Using r2SCAN as implemented in VASP, we computed the substitution energy, distance to the site's neighbours and density of states near the Fermi level of 9 point defects in crystals that contain rhodium, and the table shows them side by side.

```
crystal   crystal structure                      defect  substitution energy (eV)  mean distance to neighbours (Å)  DOS within 0.4 eV of the Fermi level (states/eV per atom)
Rh                      fcc  Zn-doped, cell of 27 atoms                    -0.385                            2.687                                                       1.36
Rh3W               P6_3/mmc  Mo-doped, cell of 24 atoms                     0.043                            2.712                                                       0.71
HfRh3            Cu3Au type  Zr-doped, cell of 32 atoms                     0.213                            2.779                                                       0.80
Zr2Rh                I4/mcm  Pd-doped, cell of 24 atoms                     0.336                            2.827                                                       1.20
Rh3Pb2S2               R-3m  Cl-doped, cell of 28 atoms                     0.410                            2.474                                                       0.50
RhTe2                  Pa-3   I-doped, cell of 24 atoms                     0.667                            2.881                                                       0.60
AlRh3              P6_3/mmc  Ga-doped, cell of 24 atoms                     0.748                            2.690                                                       0.84
Al4RhRu3              Im-3m  Cu-doped, cell of 32 atoms                     1.299                            2.615                                                       0.60
Al4RhIr              P4/mmm  Mn-doped, cell of 24 atoms                     1.596                            2.572                                                       0.31
```

The highest density of states near the Fermi level in the table belongs to Zn-doped Rh, at 1.36 states/eV per atom, and the lowest density of states near the Fermi level to Mn-doped Al4RhIr, at 0.31 states/eV per atom. In most rows, density of states near the Fermi level and substitution energy pull in opposite directions: a higher density of states near the Fermi level usually comes with a lower substitution energy. One pair that goes against it is Pd-doped Zr2Rh and Mo-doped Rh3W. Although Pd-doped Zr2Rh has the higher density of states near the Fermi level, 1.20 states/eV per atom compared with 0.71 states/eV per atom, its substitution energy of 0.336 eV is higher than the 0.043 eV of Mo-doped Rh3W. These are neutral defects. Their energies are calculated for atoms exchanged with the pure elements.